For 11 crystals that contain scandium, we report the band gaps as obtained from calculations with r2SCAN, run in VASP. The crystal structures used here had already been relaxed with PBEsol before these calculations were run. The mean atomic mass is included for reference and comes from the formula, not from the calculations.

| crystal | mean atomic mass (u) | band gap (eV) |
|---|---|---|
| La3ScN (Pm-3m) | 95 | 0.000 |
| ScNbAl2Sb2 (Amm2) | 73 | 0.000 |
| Sc2MnSe4 (spinel) | 66 | 0.654 |
| La2ScTiO6 (P4/mmm) | 47 | 0.000 |
| Y4Sc3AlN8 (P2/m) | 39 | 0.487 |
| ScGaN2 (P-3m1) | 36 | 0.944 |
| YSc2AlN4 (C2/m) | 33 | 0.733 |
| Ca2ScNbO6 (P4/mmm) | 31 | 1.767 |
| Sc2Ti2O7 (C2/m) | 27 | 4.123 |
| Sc2Al3GaN6 (Cm) | 27 | 1.935 |
| ScAlN2 (P4/mmm) | 25 | 1.107 |

As a rule, though not without exceptions, the crystals whose mean atomic mass is higher are those whose band gap is smaller. One departure from this trend is Sc2Ti2O7: its mean atomic mass of 27 u is higher than that of ScAlN2 (25 u), yet its band gap, 4.123 eV, is larger than the 1.107 eV of ScAlN2. The mean band gap is 1.963 eV among the 3 crystals that contain oxygen and 0.733 eV among the rest.